### Density and lattice parameter a for a set of crystals of space group I-4m2

The table lists the density and lattice parameter a of 7 crystals of space group I-4m2, calculated with r2SCAN+D4 in VASP. Unlike the other columns, the mean atomic mass follows from the chemical formula rather than from calculation.

```
crystal   density (g/cm³)  mean atomic mass (u)  a (Å)
NaTlSe2              6.18                 96.33   3.31
CdHg4Te5             7.35                155.28   4.64
CdHg4S5              6.94                107.51   4.18
TlAgSe2              7.89                117.55   3.60
TlAuSe2              9.15                139.82   3.74
AlB2AsP2             3.43                 30.91   3.44
CdHg4Se5             7.45                130.96   4.36
```

Crystals with a higher mean atomic mass tend to have a larger lattice parameter a. For NaTlSe2 and AlB2AsP2 the trend does not hold: NaTlSe2 has the higher mean atomic mass (96.33 u, 30.91 u for AlB2AsP2), and its lattice parameter a of 3.31 Å is smaller than the 3.44 Å of AlB2AsP2.